## Films that contain platinum compared by density of states near the Fermi level and work function

For this exercise we calculated the density of states near the Fermi level and work function of 10 films that contain platinum with PBE, using CP2K, and collected the results in the table. The crystal structures had been relaxed with PBEsol before these calculations.

| crystal | crystal structure | film | DOS within 0.2 eV of the Fermi level (states/eV per atom) | work function (eV) |
|---|---|---|---|---|
| Pt2Mo(010) | Immm | 7.9 Å | 0.9 | 4.87 |
| Pt2SiGe(010) | P2_1/m | 7.3 Å | 0.4 | 4.73 |
| PdPtSi(010) | C2/m | 7.9 Å | 0.5 | 5.02 |
| PtRh(110) | P4/mmm | 5.8 Å | 1.8 | 5.41 |
| BaPtSi(001) | P2_13 | 9.9 Å | 0.5 | 2.99 |
| Pt4Ru(001) | Immm | 20.7 Å | 1.2 | 5.00 |
| Al2NiPt(100) | P2_1 | 4.7 Å | 0.6 | 4.74 |
| TiPt3(111) | Cu3Au type | 6.8 Å | 0.7 | 5.18 |
| HfPtGe2(100) | Pmn2_1 | 7.6 Å | 0.5 | 4.42 |
| PtIr(11-20) | R-3m | 6.9 Å | 1.6 | 5.12 |

Compare the density of states near the Fermi level with the work function: where one is higher, the other is usually larger too. Pt2Mo(010) and PdPtSi(010) go against this. The density of states near the Fermi level is higher for Pt2Mo(010) (0.9 states/eV per atom) than for PdPtSi(010) (0.5 states/eV per atom), whereas the work function of Pt2Mo(010), 4.87 eV, is smaller than that of PdPtSi(010), 5.02 eV. One more exception: the density of states near the Fermi level is higher for BaPtSi(001) (0.5 states/eV per atom) than for Pt2SiGe(010) (0.4 states/eV per atom), but the work function of BaPtSi(001), 2.99 eV, is smaller than the 4.73 eV found for Pt2SiGe(010). The 3 crystals that contain silicon have a mean density of states near the Fermi level of 0.5 states/eV per atom, the others one of 1.0 states/eV per atom. The density of states near the Fermi level is highest for PtRh(110), at 1.8 states/eV per atom, and lowest for Pt2SiGe(010), at 0.4 states/eV per atom.